## Mean nearest-neighbour distance and maximum atomic spin moment for a set of crystals that contain manganese

The table below lists the mean nearest-neighbour distance and maximum atomic spin moment of 15 crystals that contain manganese, as calculated with PBE in VASP.

| crystal | structure | mean nearest-neighbour distance (Å) | max. spin moment of an atom (μB) |
|---|---|---|---|
| LiMnF3 | Pccn | 1.98 | 4.583 |
| Mn2NiSnO6 | R3 | 2.00 | 3.913 |
| BaMgMnO3 | Imm2 | 2.18 | 4.202 |
| MnHgPb2O4 | P4/mmm | 2.25 | 2.560 |
| Mn6AlSi | Pm-3 | 2.27 | 0.503 |
| MnNiGe | P6_3/mmc | 2.45 | 2.897 |
| MnFeCo3Ni3 | P4mm | 2.49 | 3.123 |
| Mn2Ir2SiSn | Pmn2_1 | 2.52 | 3.562 |
| MnCoCuPd | Pmm2 | 2.54 | 3.583 |
| MnZn5Te4Se2 | Cm | 2.56 | 4.221 |
| ZrMnCrOs | I-4m2 | 2.67 | 1.685 |
| Mn2ZnTe4 | spinel | 2.70 | 3.772 |
| MnCuAg2 | P4/mmm | 2.74 | 3.864 |
| Mn2CdHg | Heusler | 2.85 | 3.766 |
| MnZnTe2 | P312 | 2.87 | 4.083 |

The mean nearest-neighbour distance and the maximum atomic spin moment show no discernible correlation here. At the extremes of the table are LiMnF3, whose maximum atomic spin moment of 4.583 μB is the largest maximum atomic spin moment listed, and Mn6AlSi, whose maximum atomic spin moment of 0.503 μB is the smallest maximum atomic spin moment. With a mean nearest-neighbour distance of 2.67 Å, ZrMnCrOs closely matches Mn2ZnTe4 (2.70 Å), but the maximum atomic spin moment of ZrMnCrOs, 1.685 μB, is clearly distinct from the 3.772 μB of Mn2ZnTe4.